The table holds calculated electron affinity, band gap and ionisation energy. It covers 6 films that contain nitrogen. The calculations used PBEsol+D3(BJ) in SIESTA. Structures: relaxed first with r2SCAN, a separate method.

| crystal | crystal structure | film | electron affinity (eV) | band gap (eV) | ionisation energy (eV) |
|---|---|---|---|---|---|
| Si3As3N(0001) | P6_3/m | 3.8 Å | 3.496 | 2.16 | 5.7 |
| AlGa5N6(10-10) | P31m | 14.3 Å | 3.709 | 2.14 | 5.8 |
| Al3GaP2N2(11-20) | P3m1 | 8.7 Å | 4.006 | 1.00 | 5.0 |
| AlIn2P2N(11-20) | P3m1 | 5.8 Å | 4.354 | 0.63 | 5.0 |
| Si2SnN4(010) | P2_1/m | 6.1 Å | 5.056 | 0.71 | 5.8 |
| MgGa2SiN4(100) | I-42m | 11.4 Å | 5.566 | 0.20 | 5.8 |

In most cases a larger electron affinity goes with a smaller band gap. This is a tendency, not a law. An exception: Si2SnN4(010) has a larger electron affinity than AlIn2P2N(11-20) (5.056 eV against 4.354 eV). Its band gap is larger all the same (0.71 eV against 0.63 eV). Of all entries, Si3As3N(0001) has the largest band gap: 2.16 eV. At the other end is MgGa2SiN4(100), with 0.20 eV.